### Calculated minimum direct gaps of crystals that contain boron

For 16 crystals that contain boron, the table gives the minimum direct gaps as calculated with HSE06@PBE in GPAW. Relaxation of the crystal structures had been done with r2SCAN+D3(BJ) before the present calculations. The column of mean atomic mass follows from the chemical formula and was not calculated.

```
crystal,minimum direct gap (eV),mean atomic mass (u)
B4PN3 (P-6m2),0.369,14.5
B6PN5 (P-6m2),0.581,13.8
InB5P3N3 (Amm2),0.973,25.3
AlBAs2 (Pmm2),0.976,46.9
GaB5P3N3 (Amm2),1.115,21.6
B2AsN (Cmm2),1.263,27.6
AlB3P4 (Imm2),1.531,22.9
AlB3AsN3 (Pmm2),1.776,22.0
GaB3AsN3 (Pmm2),1.798,27.4
GaB4As2N3 (Cm),2.095,30.5
B2AsN (C2),2.407,27.6
GaB3N4 (Imm2),3.625,19.8
AlB7N8 (Cm),3.742,13.4
AlBN2 (Pmm2),3.828,16.5
B4PN3 (R-3m),3.946,14.5
GaB5N6 (P-62m),5.260,17.3
```

The table shows no clear relation between mean atomic mass and minimum direct gap. The minimum direct gap ranges from 0.369 eV for B4PN3 (P-6m2) to 5.260 eV for GaB5N6.